**Computed densities of states near the Fermi level for a set of crystals that contain gold**

We calculated the densities of states near the Fermi level of 11 crystals that contain gold with r2SCAN, using VASP 6.6.1, and the results are collected in the following table. Structural relaxation had been carried out beforehand using PBE. The mean atomic mass listed in the table follows from the composition and requires no calculation.

| crystal | mean atomic mass (u) | DOS within 0.2 eV of the Fermi level (states/eV per atom) |
|---|---|---|
| Cs2InAuI6 (P4/mmm) | 133.90 | 0.108 |
| InAuSe (Cmme) | 130.25 | 0.170 |
| ZrAu2PbSe4 (Imm2) | 126.03 | 0.175 |
| GaAu (Pnma) | 133.35 | 0.243 |
| LiAuSn (P6_3/mmc) | 107.54 | 0.269 |
| NiAuSi2 (Pmn2_1) | 77.96 | 0.332 |
| Au2SnPbO4 (P-3m1) | 97.98 | 0.352 |
| CuAuSn8 (C222) | 121.02 | 0.415 |
| AuPtSn2 (P-3m1) | 157.37 | 0.453 |
| CoAuAs2 (P-3m1) | 101.44 | 0.674 |
| Lu6CdAu (Pm-3) | 169.90 | 0.985 |

The mean atomic mass and the density of states near the Fermi level appear to be unrelated in this table. The density of states near the Fermi level is highest for Lu6CdAu (0.985 states/eV per atom) and lowest for Cs2InAuI6 (0.108 states/eV per atom).